**Calculated lattice parameter a and density for crystals of space group R3m that contain sulfur**

This page collects the lattice parameter a and density of 9 crystals of space group R3m that contain sulfur, as calculated with revPBE+D3(BJ) in CP2K.

| crystal | a (Å) | density (g/cm³) |
|---|---|---|
| LiGaS2 | 3.75 | 3.1 |
| Zn2Cd3SeS4 | 4.00 | 4.8 |
| Cd3Hg2SeS4 | 4.19 | 6.0 |
| Cd5Hg3Se4S4 | 4.24 | 6.2 |
| As2Te2S | 3.90 | 6.2 |
| Sb2Te2S | 4.14 | 6.4 |
| Hg3Pb5Se4S4 | 4.29 | 6.5 |
| CdHgSeS | 4.25 | 6.5 |
| Bi2Te2S | 4.25 | 7.9 |

There is a general tendency here: where the density is higher, the lattice parameter a is usually larger as well. One exception is As2Te2S against Cd3Hg2SeS4: As2Te2S has the higher density (6.2 g/cm³ against 6.0 g/cm³), yet its lattice parameter a is smaller, at 3.90 Å compared with 4.19 Å. In As2Te2S 3.90 Å, Sb2Te2S 4.14 Å, Bi2Te2S 4.25 Å, where only one element moves down its group of the periodic table, the lattice parameter a goes up each time. In this set, LiGaS2 has the smallest lattice parameter a, at 3.75 Å, and Hg3Pb5Se4S4 the largest lattice parameter a, at 4.29 Å. The 4 crystals that contain mercury have a mean lattice parameter a of 4.24 Å, compared with 4.01 Å for the rest. Calculations of this kind do not show whether all of these crystals can be made, and some of them exist only on paper.